This table holds calculated band gap, mean nearest-neighbour distance and density for 18 crystals that contain zirconium. I ran the calculations in GPAW 26.7.0 at the SCAN level. The mean atomic mass in the table is not a calculated result. It follows from the formula.

```
crystal                band gap (eV)  mean atomic mass (u)  mean nearest-neighbour distance (Å)  density (g/cm³)
ZrSeO (half-Heusler)             1.3                    62                                 2.58              5.9
ZrTeO (half-Heusler)             0.9                    78                                 2.75              6.1
ZrIrSb (half-Heusler)            1.8                   135                                 2.72             10.9
SrZrO3 (R3m)                     4.0                    45                                 2.18              5.3
ZrC (rock salt)                  0.0                    52                                 2.35              6.6
BaCaZr2O6 (Fm-3m)                3.8                    46                                 2.25              5.3
ZrN (rock salt)                  0.0                    53                                 2.29              7.3
ZrSiO4 (F-43m)                   5.4                    31                                 1.68              2.2
ZrIrAs (half-Heusler)            0.5                   119                                 2.63             10.6
ZrInAu (half-Heusler)            0.7                   134                                 2.78             10.1
ZrHf (R-3m)                      0.0                   135                                 3.16             10.0
ZrZn2 (cubic Laves)              0.0                    74                                 2.73              7.6
Zr3SiO8 (R-3m)                   3.1                    36                                 1.89              5.7
CaZrIn3Sn3 (P4mm)                0.0                   104                                 3.18              7.1
ZrO2 (fluorite)                  4.0                    41                                 2.20              6.3
ZrSO (half-Heusler)              1.6                    46                                 2.49              4.9
Li2ZrF6 (P-31m)                  7.6                    24                                 2.01              3.7
ZrSi3Ge4 (P3m1)                  0.2                    58                                 2.43              4.2
```

Crystals with a larger mean nearest-neighbour distance mostly have a higher mean atomic mass as well. One deviation concerns CaZrIn3Sn3 and ZrIrSb: with 3.18 Å against 2.72 Å, CaZrIn3Sn3 has the larger mean nearest-neighbour distance, yet its mean atomic mass, 104 u, is lower than the 135 u of ZrIrSb. In this table the largest mean nearest-neighbour distance belongs to CaZrIn3Sn3, with 3.18 Å, and the smallest mean nearest-neighbour distance to ZrSiO4, with 1.68 Å. For ZrSO 2.49 Å, ZrSeO 2.58 Å, ZrTeO 2.75 Å, I find the mean nearest-neighbour distance rising with each step down the group.